## A table of density of states near the Fermi level, density and mean nearest-neighbour distance for crystals that contain rhodium

The table below lists 13 crystals that contain rhodium with their density of states near the Fermi level, density and mean nearest-neighbour distance, all of them calculated with PBEsol in GPAW.

| crystal | DOS within 0.2 eV of the Fermi level (states/eV per atom) | density (g/cm³) | mean nearest-neighbour distance (Å) |
|---|---|---|---|
| AlCuAgRh (F-43m) | 0.445 | 8.9 | 2.631 |
| Al3NiCuRh (Amm2) | 0.335 | 6.7 | 2.515 |
| TaCu2Rh (P4/mmm) | 1.014 | 12.5 | 2.632 |
| Ag3RhSn4 (P2/m) | 0.426 | 8.8 | 2.722 |
| FeRhGe (P-62m) | 0.710 | 9.3 | 2.463 |
| Al5NiRh2 (Pmm2) | 0.399 | 6.0 | 2.503 |
| LiPdRhBi (F-43m) | 0.720 | 11.0 | 2.756 |
| MnRh2Si (Heusler) | 0.509 | 9.2 | 2.570 |
| CoNi2Rh (Heusler) | 1.745 | 10.0 | 2.467 |
| MnNiRhGe (F-43m) | 0.796 | 9.4 | 2.551 |
| CaRh2Si2 (I4/mmm) | 0.323 | 6.1 | 2.529 |
| CaRh2O6 (P-31m) | 0.823 | 5.1 | 1.989 |
| RhRu5 (P-6m2) | 0.878 | 12.6 | 2.620 |

Of all the crystals here, the density of states near the Fermi level is highest for CoNi2Rh (1.745 states/eV per atom) and lowest for CaRh2Si2 (0.323 states/eV per atom). Looking across the table, a higher density of states near the Fermi level tends to come with a higher density.

The tendency does not hold for every pair. CaRh2O6 has the higher density of states near the Fermi level (0.823 states/eV per atom against 0.445 states/eV per atom for AlCuAgRh), yet its density of 5.1 g/cm³ is lower than that of AlCuAgRh, at 8.9 g/cm³. The 3 crystals that contain aluminium have a mean density of states near the Fermi level of 0.393 states/eV per atom, while the others average 0.794 states/eV per atom.